**Maximum atomic spin moment and gap between filled and empty levels of germanium-doped crystals**

The table lists the maximum atomic spin moment and gap between filled and empty levels of 6 germanium-doped crystals, calculated with HSE06 in VASP 6.6.1. Structural relaxation had been done earlier with PBEsol, and those structures were used as input.

\begin{tabular}{lrrrr}
\hline
crystal & crystal structure & defect & max. spin moment of an atom (μB) & gap between filled and empty levels (eV) \\
\hline
ScAlBi2O6 & R3 & Ge-doped, cell of 30 atoms & 0.3 & 1.372 \\
Al2O3 & C2/m & Ge-doped, cell of 60 atoms & 0.3 & 1.653 \\
Li3BS3 & Pnma & Ge-doped, cell of 28 atoms & 0.3 & 1.536 \\
AsI3 & – & Ge-doped, sheet, cell of 32 atoms & 0.2 & 0.639 \\
BSb & – & Ge-doped, sheet, cell of 32 atoms & 0.1 & 0.567 \\
GaIn5S6 & – & Ge-doped, sheet, cell of 36 atoms & 0.1 & 0.198 \\
\hline
\end{tabular}

Of all entries, the gap between filled and empty levels of Ge-doped Al2O3 was largest (1.653 eV), and that of Ge-doped GaIn5S6 was smallest (0.198 eV). Crystals with a larger gap between filled and empty levels mostly had a larger maximum atomic spin moment as well.